Gathered in the table are 6 point defects in crystals that contain gallium, together with their change in volume per atom, maximum gap near the Fermi level and distance to the site's neighbours as calculated with the unnamed code using PBEsol.

| crystal | crystal structure | defect | change in volume (%) | max. gap near the Fermi level (eV) | mean distance to neighbours (Å) |
|---|---|---|---|---|---|
| Sc2AlGaN4 | I-4 | In-doped, cell of 32 atoms | 2.4 | 2.70 | 2.140 |
| Ga7InP8 | I-4m2 | Se-doped, cell of 32 atoms | 1.5 | 0.89 | 2.549 |
| Ba2NbGaO6 | P4/mmm | F-doped, cell of 40 atoms | 0.3 | 0.96 | 2.205 |
| Ga2AsP | Cm | Al-doped, +2% biaxial strain in the (010) plane, cell of 32 atoms | 0.0 | 0.74 | 2.434 |
| GaIn2AsP2 | Cm | Hg-doped, cell of 36 atoms | -0.3 | 0.28 | 2.541 |
| AlGaInSb3 | Cm | Si-doped, cell of 36 atoms | -1.5 | 0.34 | 2.504 |

Hg-doped GaIn2AsP2 has the smallest maximum gap near the Fermi level in the table, 0.28 eV, whereas that of In-doped Sc2AlGaN4, 2.70 eV, is the largest. In most of these crystals a larger change in volume per atom is matched by a larger maximum gap near the Fermi level, although this holds as a tendency rather than a rule. A counterexample is provided by Se-doped Ga7InP8, whose change in volume per atom is larger than that of F-doped Ba2NbGaO6 (1.5 % against 0.3 %) while its maximum gap near the Fermi level is smaller (0.89 eV against 0.96 eV). Averaged over the 3 crystals that contain indium, the maximum gap near the Fermi level is 0.50 eV, while the other crystals average 1.47 eV.